### Table of calculated density, bulk modulus and shear modulus: crystals that contain arsenic

The values in this table come from PBEsol calculations in VASP 6.6.1 and cover the density, bulk modulus and shear modulus of 8 crystals that contain arsenic.

| crystal | density (g/cm³) | bulk modulus (GPa) | shear modulus (GPa) |
|---|---|---|---|
| K4NiPdAs4 (C2/m) | 3.873 | 23.3 | 13.1 |
| CsZn4Sb2As (P4/mmm) | 5.796 | 30.6 | 13.2 |
| KZn4As3 (P4/mmm) | 5.132 | 36.5 | 17.0 |
| GaAlAs2 (P4/mmm) | 5.559 | 86.6 | 22.7 |
| MgSiAsP (I2_12_12_1) | 2.989 | 68.5 | 29.3 |
| Al5SbAs4 (I-4m2) | 3.830 | 67.8 | 36.6 |
| GaInBAs3 (Imm2) | 5.535 | 77.0 | 40.1 |
| CuAsN2 (I-42d) | 6.220 | 168.1 | 68.3 |

The highest shear modulus belongs to CuAsN2 (68.3 GPa), the lowest to K4NiPdAs4 (13.1 GPa). A higher shear modulus tends to go with a higher bulk modulus in this table. Al5SbAs4 departs from this tendency: its shear modulus is higher than that of GaAlAs2 (36.6 GPa against 22.7 GPa), yet its bulk modulus is lower (67.8 GPa against 86.6 GPa).

Calculations of this kind do not show whether all of these crystals can be made, and some of them exist only on paper.